All entries are calculated values: the mean nearest-neighbour distance, surface energy, work function and maximum atomic spin moment of 6 films that contain copper, computed with PBE using VASP.

```
crystal         crystal structure    film  mean nearest-neighbour distance (Å)  surface energy (J/m²)  work function (eV)  max. spin moment of an atom (μB)
Co3NiCu(010)                 Imm2   3.5 Å                               2.3814                    2.1               4.690                             1.841
CoCu(11-20)               WC type   6.2 Å                               2.3918                    1.9               4.490                             1.882
NiCu(11-20)                  R-3m   7.5 Å                               2.4318                    1.9               4.413                             0.547
Ti3Al2Cu(001)                P2/m  20.4 Å                               2.6901                    1.7               4.404                             0.656
EuCuO2(11-20)                R-3m   3.7 Å                               1.8951                    0.6               4.262                             6.169
BaCoCuAs2(100)              I-4m2   6.2 Å                               2.5271                    0.7               3.062                             0.010
```

A higher surface energy is, for most entries, accompanied by a larger work function. The trend does not hold for BaCoCuAs2(100) and EuCuO2(11-20). Although the surface energy of BaCoCuAs2(100), 0.7 J/m², is higher than that of EuCuO2(11-20), 0.6 J/m², the work function of BaCoCuAs2(100) (3.062 eV) is smaller than that of EuCuO2(11-20) (4.262 eV). The largest work function in the table belongs to Co3NiCu(010) (4.690 eV), the smallest work function to BaCoCuAs2(100) (3.062 eV).